Results for crystals that contain magnesium: band gaps

The following table contains calculated band gaps for 15 crystals that contain magnesium. The calculations were done with LDA in FLEUR MaX-R8.1. Prior to these calculations, the crystal structures were relaxed with PBEsol. The mean atomic mass in the table is not a result of the calculations but follows directly from the chemical formula.

```
crystal                band gap (eV)  mean atomic mass (u)
Mg2Pb3As3 (P4mm)               0.000                   112
MgZrBi2 (R-3m)                 0.000                   133
MgHg (CsCl type)               0.000                   112
MgPdSb (half-Heusler)          0.000                    84
Y4MgP4O (P-43m)                0.000                    52
MgGeN2 (P3m1)                  0.235                    31
Li2Mg2PN (R3m)                 0.604                    18
CaMg2Sb2 (P-3m1)               0.687                    66
NaLaMg4P4 (P2/m)               0.915                    38
MgRh2O4 (spinel)               0.975                    42
MgSc2S4 (spinel)               1.360                    35
Mg3TeSe2 (I-4m2)               1.853                    60
Mg4ZnCdO6 (Pm)                 2.429                    31
Mg4ZnO5 (I4/m)                 3.301                    24
CaMgO2 (R-3m)                  4.269                    24
```

The 5 crystals that contain oxygen have a mean band gap of 2.195 eV, compared with 0.565 eV for the others. There is a general tendency for the mean atomic mass to be lower when the band gap is larger. This does not hold for Mg3TeSe2 and MgGeN2. Although the band gap of Mg3TeSe2 is larger (1.853 eV compared with 0.235 eV), its mean atomic mass of 60 u is higher than the 31 u of MgGeN2. I also find the tendency broken for MgSc2S4 and Li2Mg2PN. Here MgSc2S4 has a band gap of 1.360 eV and Li2Mg2PN one of 0.604 eV, so the band gap of MgSc2S4 is larger, but the mean atomic mass of MgSc2S4 is higher, at 35 u against 18 u. Band gaps calculated with LDA are usually smaller than measured ones.